So far, 10 films that contain silver have been calculated with LDA in GPAW, and their mean nearest-neighbour distance and work function are listed in the table.

| crystal | crystal structure | film | mean nearest-neighbour distance (Å) | work function (eV) |
|---|---|---|---|---|
| Mg9CdAg2(111) | – | 8 Å, Ag at the surface | 2.9813 | 3.989 |
| Li2AgSn(110) | Heusler | 8.9 Å | 2.7906 | 3.738 |
| AgMo(110) | – | 9 Å, Ag at the surface | 2.6444 | 4.935 |
| Li2AgPd(110) | Heusler | 4.2 Å | 2.6301 | 3.733 |
| LiAg(0001) | – | 10 Å, Ag at the surface | 2.6250 | 4.351 |
| Al2CuAg(110) | P4mm | 8.0 Å | 2.5882 | 4.563 |
| Al4Cu2AgAu(110) | – | 8 Å, Au at the surface | 2.5757 | 4.787 |
| Al4Cu2AgPd(110) | – | 8 Å, Pd at the surface | 2.5175 | 4.732 |
| CrAgTeSe(11-20) | R3m | 5.6 Å | 2.5098 | 5.052 |
| BeGaAgS3(100) | P-1 | 4.9 Å | 2.1768 | 5.391 |

Crystals with a larger work function mostly have a smaller mean nearest-neighbour distance, though not in every case. Against this trend, AgMo(110) has a larger work function than Al2CuAg(110) (4.935 eV and 4.563 eV), but its mean nearest-neighbour distance of 2.6444 Å is larger than the 2.5882 Å of Al2CuAg(110).

On average, the work function comes to 3.941 eV for the 3 crystals that contain lithium, against 4.778 eV for the rest. Ranked by work function, BeGaAgS3(100) stands at the top with 5.391 eV and Li2AgPd(110) at the bottom with 3.733 eV.